**Surface energy and mean nearest-neighbour distance across films that contain antimony**

For this table we took 11 films that contain antimony and ran MACE-MPA-0 calculations in MACE to get their surface energy and mean nearest-neighbour distance.

| crystal | crystal structure | film | surface energy (J/m²) | mean nearest-neighbour distance (Å) |
|---|---|---|---|---|
| NiSbS(001) | P2_13 | 6.0 Å | 0.494 | 2.375 |
| Al4SbAs2P(11-20) | R3m | 8.1 Å | 0.578 | 2.434 |
| TiFeSb(110) | half-Heusler | 10.4 Å | 1.377 | 2.457 |
| Al4Sb2AsP(11-20) | R3m | 6.3 Å | 0.512 | 2.479 |
| AlGa3SbAs3(010) | Cm | 8.2 Å | 0.521 | 2.488 |
| AlGaSbAs(11-20) | P3m1 | 10.6 Å | 0.423 | 2.529 |
| In5Sb2AsP2(11-20) | R3m | 6.5 Å | 0.416 | 2.634 |
| GaInSb2(11-20) | R3m | 9.1 Å | 0.385 | 2.715 |
| In2SbP(11-20) | R-3m | 6.0 Å | 0.348 | 2.753 |
| Sb4Te5Se(010) | Cm | 6.3 Å | 0.266 | 2.801 |
| CdSnSb2(11-20) | R3m | 7.1 Å | 0.308 | 2.826 |

Of all the crystals, CdSnSb2(11-20) had the largest mean nearest-neighbour distance, 2.826 Å, and NiSbS(001) had the smallest mean nearest-neighbour distance, 2.375 Å. When we lined up surface energy against mean nearest-neighbour distance, the crystals with a higher surface energy mostly had a smaller mean nearest-neighbour distance, though not in every case. One exception was TiFeSb(110) against NiSbS(001). TiFeSb(110) had the higher surface energy (1.377 J/m² against 0.494 J/m²), yet its mean nearest-neighbour distance was larger, 2.457 Å against 2.375 Å.